Results for crystals that contain zinc: density, minimum direct gap and maximum zone-centre phonon frequency without LO shift

This entry records density, minimum direct gap and maximum zone-centre phonon frequency without LO shift of 12 crystals that contain zinc. The values were calculated with AM05, using SIESTA.

```
crystal	structure	density (g/cm³)	minimum direct gap (eV)	max. phonon at Γ, no LO shift (cm⁻¹)
CdZnS2	P3m1	4.49	1.6	321.2
LiZnAs	half-Heusler	4.69	0.7	350.3
ZnSiN2	P3m1	4.82	0.8	1004.3
MgZnPI	P3m1	3.65	1.0	402.9
LiZnSb	half-Heusler	5.04	0.8	286.3
Mg3ZnSe4	P-43m	3.66	2.3	319.1
Ca3ZnF8	Cmmm	3.66	5.5	400.0
MgZn3O4	P3m1	4.93	1.4	595.3
LiZnP	half-Heusler	3.70	1.7	389.4
LiZnN	half-Heusler	4.97	0.7	527.2
CdZnS2	P-4m2	4.48	1.6	304.7
MgZnSe2	P6_3mc	4.08	1.7	324.5
```

Going down the group in LiZnN 0.7 eV, LiZnP 1.7 eV, LiZnAs 0.7 eV, LiZnSb 0.8 eV, the minimum direct gap followed no single direction. Where the minimum direct gap was larger, the density was mostly lower. The comparison of MgZnSe2 with MgZnPI ran the other way. With 1.7 eV against 1.0 eV, MgZnSe2 had the larger minimum direct gap, yet its density of 4.08 g/cm³ was higher than the 3.65 g/cm³ of MgZnPI.